Results for formation energy and density of crystals that contain zinc

Calculated values of the formation energy and density are reported here for 9 crystals that contain zinc. All calculations were carried out in VASP at the MS0 level.

| crystal | structure | formation energy (eV/atom) | density (g/cm³) |
|---|---|---|---|
| CsZn4AsN2 | P4/mmm | 0.10 | 5.862 |
| CsZn4Bi2As | P4/mmm | −0.11 | 6.734 |
| CsZn4Sb2As | P4/mmm | −0.19 | 5.588 |
| CsZn4AsP2 | P4/mmm | −0.29 | 4.981 |
| Zn2HgS3 | R3m | −0.56 | 5.441 |
| Na2ZnSnSe3S | Cm | −0.79 | 4.100 |
| MgZn2S3 | R3m | −1.08 | 3.360 |
| Sc3ZnO | Pm-3m | −1.46 | 4.303 |
| Mg3Zn2O5 | R-3m | −2.30 | 4.962 |

A tendency is seen for the formation energy to rise with the density: a higher density mostly goes with a higher formation energy. An exception is found in Mg3Zn2O5 and Na2ZnSnSe3S: the density of Mg3Zn2O5 is higher (4.962 g/cm³ against 4.100 g/cm³), yet its formation energy is lower (−2.30 eV/atom against −0.79 eV/atom).